**Calculated density and mean nearest-neighbour distance of crystals that contain sodium**

This table collects calculated density and mean nearest-neighbour distance for 8 crystals that contain sodium. All values come from PET-OMAD-S calculations carried out in UPET.

```
crystal     structure  density (g/cm³)  mean nearest-neighbour distance (Å)
KNaGe7           P3m1              5.0                               2.7624
Na2Sb2SeS3       Imm2              4.3                               2.7390
Na3AgBr4        Pm-3m              4.1                               2.9200
Na3Ag2         P4/mmm              3.9                               3.0686
K3NaBr4         Pm-3m              2.9                               3.2151
Na2BrCl        P4/mmm              2.8                               2.8905
Na7W             Pm-3              2.6                               2.9914
KNa2S3           Amm2              2.0                               2.5421
```

The values give no sign of a systematic link between the density and the mean nearest-neighbour distance. In this table the largest mean nearest-neighbour distance belongs to K3NaBr4 (3.2151 Å) and the smallest to KNa2S3 (2.5421 Å).